For 6 crystals of the NiAs type that contain selenium, the table gives the lattice parameter c, mean nearest-neighbour distance and formation energy as calculated with SevenNet-0 in SevenNet 0.13.0.

```
crystal  c (Å)  mean nearest-neighbour distance (Å)  formation energy (eV/atom)
TiSe     6.823                               2.6091                      -1.112
VSe      5.846                               2.6056                      -0.513
CuSe     5.441                               2.5729                      -0.078
NiSe     5.212                               2.5001                      -0.240
CoSe     5.086                               2.4514                      -0.157
FeSe     5.006                               2.5192                      -0.103
```

The highest formation energy in the table belongs to CuSe, the lowest formation energy to TiSe. In most cases, where the lattice parameter c is larger, the formation energy is lower. CuSe and CoSe go against this tendency: CuSe has the larger lattice parameter c of the two (5.441 Å against 5.086 Å), yet its formation energy, -0.078 eV/atom, is higher than that of CoSe, -0.157 eV/atom.